We ran PBE calculations in VASP 6.6.1 for 16 crystals that contain magnesium, and the table shows the resulting densities. No calculation was needed for the mean atomic mass, because it is set by the formula of each crystal.

| crystal | structure | mean atomic mass (u) | density (g/cm³) |
|---|---|---|---|
| MgH2 | Cmmm | 9 | 0.8 |
| Mg4S | I-43m | 26 | 1.8 |
| Mg3Cl | Cu3Au type | 27 | 1.8 |
| Mg2BeS3 | Pmmm | 26 | 1.8 |
| MgC2 | rutile | 16 | 2.1 |
| Mg3C | Cu3Au type | 21 | 2.3 |
| Mg2O | P-3m1 | 22 | 2.6 |
| Mg2Ga2O3 | Cmmm | 34 | 3.2 |
| MgSe2 | P4_2/nnm | 61 | 3.2 |
| Mg3Ga2GeSn2P8 | P1 | 48 | 3.4 |
| Mg4FeO3 | P4/nmm | 25 | 3.6 |
| MgZr2O3 | Fmmm | 42 | 3.7 |
| MgSn2O3 | P6/mmm | 52 | 4.0 |
| MgNi2S3 | I4/mmm | 40 | 4.5 |
| MgGa2O2 | P-3m1 | 39 | 4.5 |
| Mg2Hf | antifluorite | 76 | 4.5 |

On the whole, mean atomic mass and density rise together here: a higher mean atomic mass usually comes with a higher density. An example that goes the other way: the mean atomic mass of MgSe2 (61 u) is higher than that of MgGa2O2 (39 u), and still MgSe2 has a lower density, 3.2 g/cm³ compared with 4.5 g/cm³. Although its atoms are heavier, MgSe2 is the less dense of the two because they take up more room, 31.54 Å³ per atom against 14.49 Å³ for MgGa2O2. The same happens with Mg3Cl and Mg2O. Although Mg3Cl has a higher mean atomic mass than Mg2O (27 u versus 22 u), its density of 1.8 g/cm³ is lower than that of Mg2O, which is 2.6 g/cm³. The atoms in Mg3Cl take up 25.26 Å³ each and those in Mg2O take up 13.70 Å³. That difference is what makes Mg3Cl less dense, even with its heavier atoms.

As is usual for PBE, volumes are likely slightly too large and densities slightly too low.